Crystals of three elements: maximum atomic spin moment and mean nearest-neighbour distance

Given below are maximum atomic spin moment and mean nearest-neighbour distance of 8 crystals of three elements, as calculated with PBEsol using the unnamed plane-wave code. The mean atomic mass is given by the chemical formula alone and was not calculated.

\begin{tabular}{lrrrr}
\hline
crystal & structure & max. spin moment of an atom (μB) & mean nearest-neighbour distance (Å) & mean atomic mass (u) \\
\hline
FeRu2Pb & Heusler & 3.139 & 2.7031 & 116.3 \\
Mn4Ni7Pt5 & Cmm2 & 3.252 & 2.5399 & 100.4 \\
Hf3VN4 & Cmmm & 0.922 & 2.2003 & 80.3 \\
NbMnGe2 & P2\_1 & 2.226 & 2.4901 & 73.3 \\
BaMnF6 & Fm-3m & 2.484 & 1.9003 & 38.3 \\
TiV7O16 & P1 & 0.906 & 1.8297 & 27.5 \\
TiVO4 & Pmc2\_1 & 0.701 & 1.8130 & 27.1 \\
CrBO3 & R-3c & 2.407 & 1.5016 & 22.2 \\
\hline
\end{tabular}

Where the mean atomic mass is higher, the mean nearest-neighbour distance is usually larger as well. Against this trend, the mean nearest-neighbour distance of Hf3VN4 (2.2003 Å) is smaller than that of NbMnGe2 (2.4901 Å), even though the mean atomic mass of Hf3VN4 (80.3 u) is higher than that of NbMnGe2 (73.3 u). FeRu2Pb has the largest mean nearest-neighbour distance in the table, at 2.7031 Å. CrBO3 has the smallest, at 1.5016 Å.